The table below gives the outward shift of the neighbours, density of states near the Fermi level and maximum shift of a host atom for 10 point defects in crystals that contain germanium. All numbers come from PBEsol calculations run in VASP 6.6.1.

```
crystal      crystal structure                                                defect  mean outward shift of neighbours (Å)  DOS within 0.4 eV of the Fermi level (states/eV per atom)  max. shift of a host atom (Å)
Si4GeC                    P3m1                          Ge vacancy, cell of 23 atoms                                   0.2                                                      0.218                            0.4
W2Si3Ge                   P2/m                   Si-on-Ge antisite, cell of 24 atoms                                   0.0                                                      0.155                            0.0
ZnNi2Ge                Heusler                          Zn vacancy, cell of 31 atoms                                   0.0                                                      0.539                            0.0
GeSb2Se4                  R-3m                          Ge vacancy, cell of 27 atoms                                  -0.1                                                      0.392                            0.6
Si4GeC3                  P-4m2      C-on-Si antisite (next to 2 C), cell of 32 atoms                                  -0.1                                                      0.143                            0.5
Si2GeC                      Pm   C vacancy (next to 3 Ge and 1 Si), cell of 31 atoms                                  -0.2                                                      0.160                            1.5
Ti3Co3SiGe2                P-6  Ge vacancy (next to 6 Co and 3 Ti), cell of 26 atoms                                  -0.2                                                      0.812                            0.5
GeSn                     P-3m1  Ge vacancy (next to 1 Ge and 3 Sn), cell of 31 atoms                                  -0.4                                                      0.231                            0.8
Si6GeSn3                   R3m            Si vacancy (site 5 of 6), cell of 29 atoms                                  -0.4                                                      0.231                            1.3
GePb               zinc blende                          Ge vacancy, cell of 31 atoms                                  -0.5                                                      0.354                            0.5
```

The table spans values of the density of states near the Fermi level from 0.143 states/eV per atom to 0.812 states/eV per atom. The top value is found for the Ge vacancy in Ti3Co3SiGe2. The bottom value is found for the C-on-Si antisite in Si4GeC3. There is no obvious pattern linking the outward shift of the neighbours to the density of states near the Fermi level in these data. The mean density of states near the Fermi level differs between two groups. It is 0.174 states/eV per atom for the 3 crystals that contain carbon. It is 0.388 states/eV per atom for the others.